## Calculated electron affinity, minimum direct gap and ionisation energy of films with (010) faces

This table lists 10 films with (010) faces together with their electron affinity, minimum direct gap and ionisation energy, each computed with vdW-DF-cx as implemented in SIESTA. The crystal structures had previously been relaxed with PBEsol.

| crystal | crystal structure | film | electron affinity (eV) | minimum direct gap (eV) | ionisation energy (eV) |
|---|---|---|---|---|---|
| ZnGeN2(010) | Pna2_1 | 12.8 Å | 4.18 | 1.739 | 5.9 |
| Sc2S3(010) | C2/m | 10.9 Å | 4.01 | 1.476 | 5.4 |
| In2Ag3BiO6(010) | C2/m | 15.3 Å | 3.48 | 1.651 | 5.0 |
| MgZnO2(010) | C2/m | 6.0 Å | 3.45 | 1.154 | 4.6 |
| ZrS2(010) | P2_1/c | 6.3 Å | 3.35 | 1.053 | 4.2 |
| Mg2Be4P3N(010) | Cm | 7.0 Å | 3.34 | 1.629 | 4.8 |
| Cs2RbKS6(010) | Cm | 7.6 Å | 2.28 | 1.762 | 4.0 |
| CsGaSe3(010) | P2_1/c | 6.4 Å | 1.97 | 2.233 | 4.1 |
| LiLa2TaO6(010) | P2_1/c | 5.8 Å | 1.48 | 3.685 | 5.1 |
| ZrO2(010) | P2_1/c | 7.8 Å | 1.26 | 2.303 | 3.6 |

On the whole, the data show an inverse tendency, with a smaller electron affinity mostly found alongside a larger minimum direct gap. ZnGeN2(010) and ZrS2(010) run counter to this tendency. The minimum direct gap of ZnGeN2(010) (1.739 eV) exceeds that of ZrS2(010) (1.053 eV), whereas the electron affinity of ZnGeN2(010) (4.18 eV) is larger than that of ZrS2(010) (3.35 eV). The largest minimum direct gap in the table belongs to LiLa2TaO6(010) (3.685 eV), and the smallest to ZrS2(010) (1.053 eV).